## Formation energy, band gap and mean nearest-neighbour distance for a set of crystals that contain magnesium

Using VASP with PBEsol, we calculated the formation energy, band gap and mean nearest-neighbour distance of 7 crystals that contain magnesium. The results are tabulated here.

```
crystal    structure  formation energy (eV/atom)  band gap (eV)  mean nearest-neighbour distance (Å)
SrMg3Se4       Pm-3m                      -1.331            1.2                               2.8516
Mg10CdPb       P-62m                      -0.041            0.0                               3.1255
CaMg2         P6/mmm                      -0.047            0.0                               3.1971
LaMg2Pt9        R-3m                      -0.631            0.0                               2.7277
Mg3Zr2O7      Cmc2_1                      -3.078            4.4                               2.0183
CaMgScGe2       Cmmm                      -0.633            0.0                               2.7361
MgSiN2           R3m                      -0.959            1.5                               1.7850
```

We find the lowest formation energy for Mg3Zr2O7, -3.078 eV/atom, and the highest for Mg10CdPb, -0.041 eV/atom. Where the formation energy is higher, the band gap is usually smaller. For MgSiN2 and SrMg3Se4, the trend is reversed: -0.959 eV/atom against -1.331 eV/atom in formation energy, but 1.5 eV against 1.2 eV in band gap, so the band gap of MgSiN2 is larger.